# Calculated transverse speed of sound, volume per atom and estimated Vickers hardness for crystals that contain silicon

This table holds transverse speed of sound, volume per atom and estimated Vickers hardness of 7 crystals that contain silicon. Each value is a PET-OMAD-S result from UPET.

| crystal | structure | transverse speed of sound (km/s) | volume per atom (Å³) | estimated Vickers hardness (GPa) |
|---|---|---|---|---|
| Si4GeSnN8 | Pm | 4.3 | 11.721 | 12 |
| BSi2As | I-42d | 4.5 | 16.081 | 11 |
| Si9C | I-4 | 5.1 | 17.525 | 10 |
| Si4Ge3Sn2C3 | P3m1 | 3.4 | 17.322 | 8 |
| Si5GeC2 | P-42m | 4.5 | 14.774 | 10 |
| Si2GeSn3 | I-4m2 | 2.3 | 27.219 | 4 |
| Si11Sn | Cm | 4.0 | 21.026 | 7 |

Of all entries, Si2GeSn3 shows the largest volume per atom (27.219 Å³) and Si4GeSnN8 the smallest (11.721 Å³). Sorting by estimated Vickers hardness brings out an inverse trend. A higher estimated Vickers hardness generally means a smaller volume per atom. Against the trend, BSi2As has a higher estimated Vickers hardness than Si5GeC2, 11 GPa against 10 GPa, and a volume per atom that is larger, 16.081 Å³ against 14.774 Å³.